I have now computed minimum optical phonon frequency, maximum zone-centre phonon frequency without LO shift and elastic constant C11 for 7 crystals of space group Pm-3m with PBEsol, running VASP 6.6.1, and the results are collected in the following table.

| crystal | min. optical phonon at Γ (cm⁻¹) | max. phonon at Γ, no LO shift (cm⁻¹) | C11 (GPa) |
|---|---|---|---|
| Ca4Te3Se | 55.92 | 192 | 98.4 |
| BaCa3O | −174.87 | 215 | 24.4 |
| Ca3AsCl3 | 70.30 | 243 | 98.0 |
| Mg3PH3 | −253.41 | 620 | 120.6 |
| Na3SbTe4 | −49.03 | 190 | 89.3 |
| Li3SbTe4 | −28.67 | 284 | 109.3 |
| Cd3SiO | −84.80 | 356 | 108.3 |

On the whole, a higher maximum zone-centre phonon frequency without LO shift is mostly found in the crystals whose elastic constant C11 is higher. The trend fails for Ca4Te3Se and BaCa3O. Ca4Te3Se leads in elastic constant C11, 98.4 GPa to 24.4 GPa, and yet its maximum zone-centre phonon frequency without LO shift of 192 cm⁻¹ is lower than the 215 cm⁻¹ of BaCa3O.

I have written imaginary phonon frequencies as negative numbers in this table, so any negative value marks a structure that is not stable in this form.